### Mean nearest-neighbour distance, density and minimum direct gap of crystals that contain oxygen

Calculations with r2SCAN+D3(BJ)-ATM in the unnamed code gave the mean nearest-neighbour distance, density and minimum direct gap of the 18 crystals that contain oxygen listed here. Unlike the other columns, the mean atomic mass was obtained from the formula alone.

```
crystal	mean atomic mass (u)	mean nearest-neighbour distance (Å)	density (g/cm³)	minimum direct gap (eV)
TiSiO4 (F-43m)	23.32	1.65	1.898	4.805
Li3PO4 (Pnma)	14.47	1.68	2.499	6.789
LiSiNO (Pca2_1)	16.26	1.71	2.797	6.387
NbAlO4 (P-1)	30.65	1.79	4.268	3.380
BaTiAl2O6 (R32)	33.52	1.92	5.207	1.955
Ca2Ge3O8 (C2/m)	32.77	1.93	4.710	4.290
ScGaO3 (R3c)	32.54	1.95	5.129	4.805
LaScAl2O6 (R32)	33.38	1.96	5.435	4.280
LiAgO (I4/mmm)	43.60	1.96	5.576	2.098
HfSnO4 (Pmma)	60.20	1.97	4.937	3.707
Li2TaNbO6 (R-3)	38.37	1.97	6.065	3.468
MgCdO2 (I-42d)	42.18	2.02	5.103	1.688
SnO2 (P4_2/mnm)	50.24	2.05	6.937	1.824
CsKNb2O6 (R3m)	45.38	2.06	5.391	3.199
LaLuSc2O6 (R3)	49.98	2.11	6.410	4.908
HfTiO4 (P4/mmm)	48.39	2.12	8.060	1.773
BaNaTiBiO6 (F-43m)	51.32	2.15	6.468	1.311
K2TaNbO6 (P4/mmm)	44.80	2.16	5.872	2.416
```

A higher mean atomic mass generally went together with a larger mean nearest-neighbour distance. HfSnO4 and K2TaNbO6 did not follow this tendency. HfSnO4 had the higher mean atomic mass of the two (60.20 u against 44.80 u), but its mean nearest-neighbour distance of 1.97 Å was smaller than the 2.16 Å of K2TaNbO6. Of all entries, the mean nearest-neighbour distance of K2TaNbO6 was largest (2.16 Å), and that of TiSiO4 was smallest (1.65 Å).